**Calculated maximum atomic spin moment and volume per atom of crystals of space group P-4m2**

For 6 crystals of space group P-4m2, the maximum atomic spin moment and volume per atom were calculated with PBE using Quantum ESPRESSO, and the results are collected in the following table.

```
crystal     max. spin moment of an atom (μB)  volume per atom (Å³)
Mn2Ni3Pd3                              3.721                13.311
Fe2Co3Pt3                              3.045                13.117
Fe2Co3Pd3                              3.107                12.981
TiNb2Co8Mo                             0.724                12.454
Fe2Co3Cu3                              2.752                11.499
Fe2Co3Ni3                              2.788                11.076
```

Where the maximum atomic spin moment is larger, the volume per atom is mostly larger too. Compared with TiNb2Co8Mo, Fe2Co3Ni3 has the larger maximum atomic spin moment (2.788 μB against 0.724 μB). Even so, its volume per atom is smaller: 11.076 Å³ against 12.454 Å³. It is usual for PBE to give volumes slightly above measured values, so that densities come out slightly too low.